MACE was used with MACE-MPA-0 to calculate Young's modulus, Poisson's ratio, bulk modulus and maximum zone-centre phonon frequency without LO shift. The calculations cover 11 crystals that contain lithium. The table below gives the results.

| crystal | structure | Young's modulus (GPa) | Poisson's ratio | bulk modulus (GPa) | max. phonon at Γ, no LO shift (cm⁻¹) |
|---|---|---|---|---|---|
| Li2TaNbO6 | P4/m | 228 | 0.23 | 140 | 873.0 |
| LiTi2BiO6 | P4/mmm | 194 | 0.31 | 169 | 784.6 |
| Li2NiAuO4 | I-4m2 | 156 | 0.27 | 114 | 545.1 |
| LiCuIr2O6 | R3 | 147 | 0.36 | 175 | 575.9 |
| Li3AlGa2O6 | P-31m | 146 | 0.31 | 125 | 630.2 |
| LiMgPt4 | P-6 | 137 | 0.35 | 154 | 349.7 |
| LiTaNbAgO6 | R3 | 128 | 0.29 | 102 | 864.9 |
| CsLiTa2O6 | R3m | 84 | 0.37 | 110 | 845.2 |
| Li2CeP2 | P4/nmm | 74 | 0.26 | 51 | 530.2 |
| LiMgAuSn | F-43m | 36 | 0.40 | 61 | 277.7 |
| SrLi4Se2I2 | P4/mmm | 27 | 0.31 | 24 | 402.8 |

Of all crystals in the table, Li2TaNbO6 has the highest Young's modulus, with 228 GPa. SrLi4Se2I2 has the lowest, with 27 GPa. In this table, a higher Young's modulus tends to go with a higher bulk modulus. The tendency has exceptions. Compare Li2TaNbO6 with LiCuIr2O6. The Young's modulus is 228 GPa for Li2TaNbO6 and 147 GPa for LiCuIr2O6, so it is higher for Li2TaNbO6. The bulk modulus is 140 GPa for Li2TaNbO6 and 175 GPa for LiCuIr2O6, which is lower for Li2TaNbO6.